Unnamed-code calculations with r2SCAN gave the work function, net spin moment per atom and density of states near the Fermi level of the 15 films that contain cobalt in the table. All crystal structures had been relaxed with PBEsol before these calculations.

| crystal | crystal structure | film | work function (eV) | net moment per atom (μB) | DOS within 0.2 eV of the Fermi level (states/eV per atom) |
|---|---|---|---|---|---|
| FeCo2(001) | Cmcm | 10.2 Å | 5.019 | 2.1 | 0.82 |
| CoAg(11-20) | WC type | 5.3 Å | 4.225 | 0.9 | 0.71 |
| CoPd(11-20) | WC type | 8.0 Å | 4.538 | 1.2 | 0.85 |
| MnCoNiPd(110) | – | 8 Å, Co at the surface | 4.694 | 1.7 | 0.60 |
| CoRh(001) | C2/m | 7.9 Å | 4.642 | 1.4 | 1.09 |
| CoNiPd(11-20) | – | 8 Å, Pd at the surface | 4.424 | 1.0 | 0.81 |
| FeCo5(11-20) | P-6m2 | 7.4 Å | 4.371 | 2.0 | 0.72 |
| AlCo2(11-20) | P-3m1 | 5.9 Å | 4.885 | 0.9 | 0.65 |
| CoCu2(110) | C2/m | 9.4 Å | 4.191 | 0.6 | 0.54 |
| Co3B(100) | Pnma | 7.6 Å | 4.505 | 1.1 | 0.77 |
| CoCuAg(11-20) | P3m1 | 5.3 Å | 4.267 | 0.6 | 0.52 |
| MnCo2Si(110) | – | 8 Å, Co at the surface | 4.626 | 1.3 | 0.47 |
| FeCo(001) | Imma | 11.9 Å | 4.914 | 2.3 | 0.52 |
| CoCu2Ag(11-20) | P-6m2 | 5.2 Å | 4.294 | 0.5 | 0.43 |
| Fe2CoNiB2(110) | Fmm2 | 7.1 Å | 4.399 | 1.1 | 0.55 |

FeCo2(001) has the largest work function in the table (5.019 eV), and CoCu2(110) has the smallest work function (4.191 eV). In this table, a larger work function usually comes with a larger net spin moment per atom. Not every pair fits. Although the work function of AlCo2(11-20) is larger than that of FeCo5(11-20) (4.885 eV, 4.371 eV), its net spin moment per atom, 0.9 μB, is smaller than the 2.0 μB of FeCo5(11-20). Crystals that contain copper (3 in the table) average 4.251 eV in work function, while the others average 4.604 eV. With almost equal work functions, 4.371 eV for FeCo5(11-20) and 4.399 eV for Fe2CoNiB2(110), the two crystals still differ clearly in net spin moment per atom: 2.0 μB against 1.1 μB.